### Mean nearest-neighbour distance and maximum zone-centre phonon frequency without LO shift of crystals that contain zirconium

r2SCAN+D3(BJ) calculations in the unnamed code supplied the mean nearest-neighbour distance and maximum zone-centre phonon frequency without LO shift of the 10 crystals that contain zirconium in the following table.

| crystal | structure | mean nearest-neighbour distance (Å) | max. phonon at Γ, no LO shift (cm⁻¹) |
|---|---|---|---|
| ZrSiC2 | P6_3mc | 1.967 | 828.9 |
| Lu2Zr2O7 | Fd-3m | 2.119 | 794.1 |
| ZrO2 | I4_1/amd | 2.069 | 624.4 |
| ZrTiS6 | Pm | 2.290 | 576.1 |
| ZrS2 | R-3m | 2.563 | 353.0 |
| ZrTiSe2S2 | P3m1 | 2.535 | 346.2 |
| ZrSeS | P2/m | 2.605 | 318.9 |
| ZrSe2 | R-3m | 2.689 | 264.9 |
| ZrSe2 | R3m | 2.708 | 253.1 |
| ZrTe2 | R-3m | 2.901 | 224.6 |

ZrTe2 shows the largest mean nearest-neighbour distance in the table (2.901 Å), ZrSiC2 the smallest (1.967 Å). On the whole, the maximum zone-centre phonon frequency without LO shift is lower where the mean nearest-neighbour distance is larger. An exception is Lu2Zr2O7: its mean nearest-neighbour distance is larger than that of ZrO2 (2.119 Å against 2.069 Å), yet its maximum zone-centre phonon frequency without LO shift is higher (794.1 cm⁻¹ against 624.4 cm⁻¹). Replacing one element by the next member down its group raises the mean nearest-neighbour distance each time (ZrS2 2.563 Å, ZrSe2 (R-3m) 2.689 Å, ZrTe2 2.901 Å).